The following table gathers calculated values of the density of states near the Fermi level and volume per atom for 7 crystals that contain magnesium. All of them come from PBEsol calculations carried out in GPAW.

```
crystal,DOS within 0.2 eV of the Fermi level (states/eV per atom),volume per atom (Å³)
CaMg3 (Fm-3m),0.56,25.419
MgAgHgSn (F-43m),0.49,21.105
LiMg (R-3m),0.41,20.885
MgIn3 (Cu3Au type),0.38,23.605
MgPbF6 (P4/mmm),0.33,17.870
Mg2TiB6 (Cmmm),0.22,9.017
MgCuAs (P4/nmm),0.06,16.307
```

Crystals with a higher density of states near the Fermi level mostly show a larger volume per atom too, even if a few do not follow this pattern. The tendency breaks down for MgAgHgSn and MgIn3: MgAgHgSn has the higher density of states near the Fermi level of the two (0.49 states/eV per atom against 0.38 states/eV per atom), yet its volume per atom (21.105 Å³) is smaller than that of MgIn3 (23.605 Å³). Of the crystals in the table, CaMg3 has the highest density of states near the Fermi level, at 0.56 states/eV per atom, and MgCuAs the lowest, at 0.06 states/eV per atom.